Exercise: formation energy, mean nearest-neighbour distance and elastic constant C12 for crystals of space group R3m

This exercise uses 13 crystals of space group R3m. Their formation energy, mean nearest-neighbour distance and elastic constant C12 come from calculations with PET-MAD-S 1.6 in UPET 0.3.1. Note the mean atomic mass column. It is taken from the formula, not from the calculations.

```
crystal      mean atomic mass (u)  formation energy (eV/atom)  mean nearest-neighbour distance (Å)  C12 (GPa)
TlBiTeSe                    155.0                     -0.4514                                3.094         17
GeTe                        100.1                     -0.0405                                2.827         15
In5Sb3As2                   108.9                     -0.2716                                2.715         32
Al2GaIn2Sb5                  96.2                     -0.2310                                2.707         30
Zn5Te4Se                     91.6                     -0.6338                                2.587         32
AlGaSbAs                     73.3                     -0.3760                                2.513         37
ZnHgTeS                     106.4                     -0.4630                                2.466         37
Ga4BSb3As2                   80.5                     -0.1354                                2.417         34
GeSn5C4                      71.4                      0.7162                                2.225         64
ScInN2                       46.9                     -0.9864                                2.120        103
Ti5W3C4                      69.9                     -0.5206                                2.104        114
SiGe4SnN8                    39.2                     -0.1311                                1.898        128
B4As2PN                      29.8                     -0.0542                                1.857        177
```

- The elastic constant C12 ranges from 15 GPa for GeTe to 177 GPa for B4As2PN.
- As a rule, the elastic constant C12 is lower in the crystals whose mean nearest-neighbour distance is larger. The rule is not strict.
- The trend fails for AlGaSbAs and Ga4BSb3As2. Their mean nearest-neighbour distance values are 2.513 Å and 2.417 Å. Their elastic constant C12 values are 37 GPa and 34 GPa. The elastic constant C12 of AlGaSbAs is higher, although its mean nearest-neighbour distance is larger.
- Now group the crystals. Those that contain nitrogen number 3. Their elastic constant C12 averages 136 GPa, against 41 GPa for the others.

Keep in mind that calculations of this kind cannot tell us whether every crystal here can be made. Some are known only on paper.